This page collects formation energy and lattice parameter a for 6 crystals of space group P-6m2 that contain germanium. All values come from HSE06 calculations in the unnamed code.

\begin{tabular}{lrr}
\hline
crystal & formation energy (eV/atom) & a (Å) \\
\hline
Cr6GeSn & 0.93 & 5.3588 \\
RuMoGe & -0.19 & 4.2085 \\
VRuGe & -0.31 & 4.1480 \\
TaRuGe & -0.49 & 4.2564 \\
NbRuGe & -0.53 & 4.2558 \\
LaAlGe & -0.82 & 4.2894 \\
\hline
\end{tabular}

Across the table, formation energy and lattice parameter a vary without a clear pattern between them. Cr6GeSn shows the largest lattice parameter a in the table, at 5.3588 Å, while VRuGe has the smallest, at 4.1480 Å.